For 8 crystals of space group P4mm that contain fluorine, the lattice parameter c, formation energy and mean nearest-neighbour distance were calculated at the PBEsol level using VASP 6.6.1. The results are collected in the following table. Note on the columns: the mean atomic mass is obtained from the formula, not from the calculations.

| crystal | c (Å) | formation energy (eV/atom) | mean nearest-neighbour distance (Å) | mean atomic mass (u) |
|---|---|---|---|---|
| BaSrCu2S2F2 | 8.765 | −2.1168 | 2.433 | 56.8 |
| Sr2Cu2SeSF2 | 8.671 | −2.0938 | 2.427 | 56.4 |
| ZrPbS2F2 | 7.441 | −2.0261 | 2.455 | 66.8 |
| BaZrS2F2 | 7.340 | −2.4956 | 2.511 | 55.1 |
| Ba2BrClF2 | 7.293 | −3.2791 | 2.845 | 71.3 |
| SrZrS2F2 | 6.951 | −2.5835 | 2.473 | 46.8 |
| EuZrS2F2 | 6.883 | −2.6514 | 2.486 | 57.6 |
| YbZrS2F2 | 6.591 | −2.7669 | 2.420 | 61.1 |

Crystals with a higher formation energy tend to have a larger lattice parameter c as well. An exception: ZrPbS2F2 has a higher formation energy than BaSrCu2S2F2 (−2.0261 eV/atom and −2.1168 eV/atom), but the lattice parameter c of ZrPbS2F2, 7.441 Å, is smaller than that of BaSrCu2S2F2, 8.765 Å. Averaged over the 5 crystals that contain zirconium, the lattice parameter c is 7.041 Å, compared with 8.243 Å for the remaining crystals.